# Calculated change in volume per atom and distance to the site's neighbours for point defects in crystals that contain niobium

For 12 point defects in crystals that contain niobium the change in volume per atom and distance to the site's neighbours were computed with PET-OMat-S, using UPET, and the results are listed below.

| crystal | crystal structure | defect | change in volume (%) | mean distance to neighbours (Å) |
|---|---|---|---|---|
| HfNbCN | R3m | Ta-doped, cell of 28 atoms | -0.143 | 2.235 |
| TiNbH4 | R-3m | Mn-doped, cell of 24 atoms | -1.316 | 1.886 |
| NbCo2 | cubic Laves | Pt-doped, cell of 24 atoms | 2.340 | 2.472 |
| TaNb | P4/nmm | 12.5% Hf | 1.153 | 2.927 |
| Hf2Nb2CN3 | Pm | Pb-doped, cell of 32 atoms | 3.628 | 2.475 |
| Nb3VN4 | P-6m2 | 25% C | 0.921 | 2.204 |
| NbN | I4_1md | 25% Ge | 17.121 | 2.480 |
| LiNbO3 | R3c | Al-doped, cell of 40 atoms | -1.028 | 1.947 |
| Nb2AlC | P6_3/mmc | Zn-doped, cell of 32 atoms | 0.015 | 3.010 |
| HfNb3C4 | R-3m | Mo-doped, cell of 32 atoms | -0.554 | 2.238 |
| Ta3Nb2C5 | R-3m | 25% Hf | 0.828 | 2.291 |
| HfNbAlC | P-3m1 | Sc-doped, cell of 32 atoms | 0.232 | 2.281 |

At the top end of the change in volume per atom column sits NbN with 25% Ge with 17.121 %. At the bottom end sits Mn-doped TiNbH4 with -1.316 %. The distance to the site's neighbours and the change in volume per atom broadly move together here. A larger distance to the site's neighbours usually means a larger change in volume per atom, though not in every case.

An example that does not fit is Zn-doped Nb2AlC against Pt-doped NbCo2: 3.010 Å against 2.472 Å in distance to the site's neighbours, but 0.015 % against 2.340 % in change in volume per atom, so the change in volume per atom of Zn-doped Nb2AlC is smaller. A similar distance to the site's neighbours does not mean a similar change in volume per atom. Pb-doped Hf2Nb2CN3 has 2.475 Å and NbN with 25% Ge has 2.480 Å, yet the changes in volume per atom are 3.628 % and 17.121 %. The mean change in volume per atom is 5.382 % for the 4 crystals that contain nitrogen and 0.209 % for all the others.